For 11 crystals of space group C2/m that contain tellurium, density of states near the Fermi level, mean nearest-neighbour distance and density were computed with rev-vdW-DF2, using VASP 6.6.1, and are collected below.

| crystal | DOS within 0.2 eV of the Fermi level (states/eV per atom) | mean nearest-neighbour distance (Å) | density (g/cm³) |
|---|---|---|---|
| MnAsTe3 | 0.55 | 2.628 | 6.2 |
| TaPt2Te6 | 0.52 | 2.733 | 9.3 |
| PtMoTe4 | 0.50 | 2.721 | 8.6 |
| Ge3Te2Se2S2 | 0.45 | 2.533 | 5.4 |
| TiCrTe4 | 0.41 | 2.715 | 6.5 |
| TaTe2 | 0.38 | 2.750 | 9.2 |
| CrPTe3 | 0.36 | 2.570 | 5.7 |
| MnBiTe3 | 0.30 | 2.759 | 7.2 |
| Zn2TeSe | 0.28 | 2.625 | 5.9 |
| Cd2TeSe | 0.24 | 2.834 | 6.4 |
| HfTeSe | 0.14 | 2.739 | 7.7 |

Looking down the density column, the values run from 5.4 g/cm³ for Ge3Te2Se2S2 to 9.3 g/cm³ for TaPt2Te6. On the whole, density and mean nearest-neighbour distance rise together. Where the density is higher, the mean nearest-neighbour distance is mostly larger too. Compared with Cd2TeSe, TaPt2Te6 has a higher density, 9.3 g/cm³ against 6.4 g/cm³, and nevertheless a smaller mean nearest-neighbour distance, 2.733 Å against 2.834 Å.